What follows are the calculated maximum atomic spin moment and work function of 6 films that contain lithium. The method was LDA, and the program was VASP.

<table>
<tr><th>crystal</th><th>crystal structure</th><th>film</th><th>max. spin moment of an atom (μB)</th><th>work function (eV)</th></tr>
<tr><td>LiFeS2(10-10)</td><td>P-3m1</td><td>8.7 Å</td><td>1.28</td><td>5.2</td></tr>
<tr><td>Li2FeNiO4(100)</td><td>I-4m2</td><td>5.9 Å</td><td>2.90</td><td>4.5</td></tr>
<tr><td>Li3AlFeCoO6(010)</td><td>–</td><td>8 Å, Fe at the surface</td><td>3.17</td><td>4.6</td></tr>
<tr><td>Li3CrAlCoO6(010)</td><td>–</td><td>8 Å, Cr at the surface</td><td>2.59</td><td>3.9</td></tr>
<tr><td>Li3AlCoNiO6(010)</td><td>–</td><td>8 Å, Ni at the surface</td><td>0.67</td><td>5.4</td></tr>
<tr><td>Li2CuO2(010)</td><td>Immm</td><td>5.4 Å</td><td>0.51</td><td>3.6</td></tr>
</table>

Of all the crystals here, Li3AlCoNiO6(010) has the largest work function, at 5.4 eV. Li2CuO2(010) has the smallest, at 3.6 eV. In this table, the work function and the maximum atomic spin moment show no clear relation.